The table below lists electron affinity and band gap for 18 films that contain gallium, all calculated with HSE06@PBE in GPAW. The geometries come from an earlier relaxation with PBEsol.

```
crystal,crystal structure,film,electron affinity (eV),band gap (eV)
GaIn3N4(10-10),–,"12 Å, Ga at the surface",5.229,0.885
AlGa2As3(010),Imm2,6.0 Å,4.768,0.822
GaInS3(10-10),R32,7.4 Å,4.579,2.414
AlGaPN(11-20),–,"8 Å, N at the surface",4.546,0.997
GaInP2(110),I-42d,6.0 Å,4.534,1.173
Ga2AsP(100),P-4m2,9.8 Å,4.037,1.397
AlGa2AsP2(100),I-4m2,7.8 Å,3.903,1.810
AlGa2In3P6(100),C2,12.0 Å,3.897,1.888
Ga3As2P(100),Pmn2_1,7.9 Å,3.742,1.728
GaN(10-10),–,"8 Å, Ga at the surface",3.666,2.862
NbGaO4(010),Cmmm,6.7 Å,3.636,4.842
Ga3AsP2(110),Cmc2_1,11.4 Å,3.626,2.024
AlGaIn2P4(010),Cm,4.0 Å,3.485,2.702
Ga5SbAs4(010),Cm,4.1 Å,3.440,2.040
AlGa4As5(100),Imm2,4.0 Å,3.436,2.265
AlGa2N3(010),Imm2,9.5 Å,3.421,3.346
Al2GaN3(11-20),P3m1,9.4 Å,3.072,3.513
LiGaO2(11-20),R-3m,7.3 Å,3.022,4.115
```

For most of these crystals, a larger band gap goes along with a smaller electron affinity. The tendency does not hold for GaInS3(10-10) and Ga3As2P(100). The band gap is 2.414 eV for GaInS3(10-10) and 1.728 eV for Ga3As2P(100), while the electron affinity is 4.579 eV and 3.742 eV respectively, so the electron affinity of GaInS3(10-10) is larger. Likewise, when we compare GaN(10-10) with Ga5SbAs4(010), we see a larger band gap for GaN(10-10) (2.862 eV vs. 2.040 eV) together with a larger electron affinity (3.666 eV vs. 3.440 eV).